### Formation energy, lattice parameter a and density of states near the Fermi level of crystals with the rock-salt structure

We report the formation energy, lattice parameter a and density of states near the Fermi level of 11 crystals with the rock-salt structure. The values were obtained from r2SCAN+D3(BJ) calculations in VASP.

```
crystal  formation energy (eV/atom)   a (Å)  DOS within 0.2 eV of the Fermi level (states/eV per atom)
MoN                         −0.1692  4.3146                                                       0.83
GeC                          1.2003  4.3263                                                       0.39
GdN                         −1.9059  4.9531                                                       0.03
AsS                          0.2067  5.2854                                                       0.59
LuS                         −2.2344  5.3258                                                       0.40
GaSe                        −0.4125  5.4325                                                       0.39
CdSe                        −0.6559  5.6560                                                       0.18
GdP                         −1.8094  5.7080                                                       0.06
GdAs                        −1.7679  5.8509                                                       0.06
HgBr                        −0.3309  6.1214                                                       0.56
BiI                          0.1538  6.6623                                                       0.82
```

For these crystals, knowing the lattice parameter a says little about the formation energy. The lattice parameter a is almost equal for AsS (5.2854 Å) and LuS (5.3258 Å), whereas the formation energy is 0.2067 eV/atom and −2.2344 eV/atom, respectively. Moving one element down its group gives the series GdN 4.9531 Å, GdP 5.7080 Å, GdAs 5.8509 Å, and the lattice parameter a grows at every step.